# Crystals of the Cu3Au type that contain calcium: mean nearest-neighbour distance and density

We calculated the mean nearest-neighbour distance and density of 7 crystals of the Cu3Au type that contain calcium with PBE in GPAW, and the table summarizes the results. No calculation was needed for the mean atomic mass, since it follows from the formula.

| crystal | mean atomic mass (u) | mean nearest-neighbour distance (Å) | density (g/cm³) |
|---|---|---|---|
| SrCa3 | 51.96 | 3.9974 | 1.910 |
| Sr3Ca | 75.73 | 4.1799 | 2.435 |
| Ca3Pb | 81.86 | 3.5925 | 4.146 |
| CaSn3 | 99.05 | 3.3734 | 6.059 |
| CaTl3 | 163.30 | 3.4493 | 9.345 |
| CaPb3 | 165.42 | 3.5068 | 9.008 |
| CaBi3 | 166.75 | 3.5355 | 8.861 |

Crystals with a higher density mostly have a smaller mean nearest-neighbour distance, though this is a tendency and not a strict rule. CaPb3 and CaSn3 go against this trend. CaPb3 has the higher density of the two (9.008 g/cm³ against 6.059 g/cm³), yet its mean nearest-neighbour distance (3.5068 Å) is larger than that of CaSn3 (3.3734 Å). Looking at the mean nearest-neighbour distance column, the largest value is 4.1799 Å for Sr3Ca and the smallest is 3.3734 Å for CaSn3.